# Crystals that contain strontium: formation energy, volume per atom and density

For 10 crystals that contain strontium, the table reports the formation energy, volume per atom and density, computed at the MACE-MPA-0 level in MACE.

```
crystal,formation energy (eV/atom),volume per atom (Å³),density (g/cm³)
SrCa3O4 (C2/m),-3.0106,14.98,3.77
SrTiSnPbS6 (F-43m),-0.7601,23.27,4.66
SrHgPBr (Pmm2),-0.9250,32.33,5.12
SrZr2SnO6 (Pmm2),-2.9688,15.03,5.36
Sr2ZrHfS2O4 (I4/m),-2.8142,17.08,5.57
SrAgO2 (P4/mmm),-1.5982,15.34,6.16
SrNi2Ge2 (I4/mmm),-0.5112,18.12,6.42
SrNi2As2 (I4/mmm),-0.6636,17.95,6.57
SrNdTaZnO6 (F-43m),-2.8253,13.04,7.31
BaSrHf2O6 (Pmm2),-3.5251,14.52,7.75
```

In general, a higher formation energy is accompanied by a larger volume per atom, with some exceptions. One case that departs from this is SrNi2Ge2, whose formation energy of -0.5112 eV/atom exceeds the -0.9250 eV/atom of SrHgPBr, while its volume per atom of 18.12 Å³ is smaller than the 32.33 Å³ of SrHgPBr. The 6 crystals that contain oxygen have a mean volume per atom of 15.00 Å³, compared with 22.92 Å³ for the others. Within the table, the volume per atom is largest for SrHgPBr, at 32.33 Å³, and smallest for SrNdTaZnO6, at 13.04 Å³.